**Computed electron affinity, band gap and ionisation energy across films with (11-20) faces**

Calculated values of electron affinity, band gap and ionisation energy are given for 13 films with (11-20) faces. The calculations used HSE06@PBE in GPAW. The geometries used were relaxed with r2SCAN in advance.

| crystal | crystal structure | film | electron affinity (eV) | band gap (eV) | ionisation energy (eV) |
|---|---|---|---|---|---|
| LiNbO3(11-20) | R3c | 5.1 Å | 1.959 | 5.511 | 7.47 |
| CdHClO(11-20) | P6_3mc | 9.1 Å | 3.748 | 4.404 | 8.15 |
| Ca3SeS2(11-20) | P-6m2 | 8.0 Å | 2.078 | 3.166 | 5.24 |
| RbYS2(11-20) | R-3m | 6.1 Å | 1.747 | 3.011 | 4.76 |
| Zn2HgTe3(11-20) | P3m1 | 4.4 Å | 3.131 | 2.629 | 5.76 |
| Ga3AlAs4(11-20) | P3m1 | 4.0 Å | 3.427 | 2.551 | 5.98 |
| AlBPN(11-20) | P3m1 | 7.9 Å | 3.133 | 2.505 | 5.64 |
| ZnCdTe2(11-20) | P3m1 | 8.8 Å | 3.347 | 2.495 | 5.84 |
| In3AsP2(11-20) | P3m1 | 4.2 Å | 3.327 | 2.342 | 5.67 |
| GaAgO2(11-20) | R-3m | 6.0 Å | 4.294 | 2.084 | 6.38 |
| MgHgTe2(11-20) | R3m | 6.9 Å | 3.688 | 1.980 | 5.67 |
| Al2InAs3(11-20) | P3m1 | 6.2 Å | 4.550 | 1.103 | 5.65 |
| GeTe(11-20) | R3m | 10.4 Å | 3.982 | 1.020 | 5.00 |

On the whole, the electron affinity falls as the band gap rises. For CdHClO(11-20) and AlBPN(11-20) the order is different: CdHClO(11-20) has the larger band gap (4.404 eV versus 2.505 eV), while its electron affinity (3.748 eV) is larger than that of AlBPN(11-20) (3.133 eV). The largest electron affinity belongs to Al2InAs3(11-20) and the smallest electron affinity to RbYS2(11-20).